**Work function and density of states near the Fermi level of films with (101) faces**

This table holds 9 films with (101) faces. For each one it gives the work function and density of states near the Fermi level, as calculated with HISS in the unnamed plane-wave code. The atomic positions and cells had been relaxed with r2SCAN before these runs.

```
crystal	crystal structure	film	work function (eV)	DOS within 0.2 eV of the Fermi level (states/eV per atom)
La2BiTe(101)	I4_1/amd	11.6 Å	3.22	0.339
Sc3AuRu2(101)	P4/mmm	12.3 Å	3.26	0.359
V5S4(101)	I4/m	8.8 Å	3.71	0.287
Nb4Sn3(101)	I4/mmm	7.0 Å	3.71	0.421
Ti5AlSb2(101)	I4/mcm	9.2 Å	3.83	0.471
WMo8(101)	I4/mmm	8.9 Å	3.87	0.506
Nb2Ni(101)	I4/mcm	11.4 Å	4.13	0.756
Mg2TaPt3(101)	P4/mmm	11.1 Å	4.22	0.344
NiPdSn4(101)	P4/mmm	14.6 Å	4.38	0.331
```

In this table, the density of states near the Fermi level and the work function show no clear relation.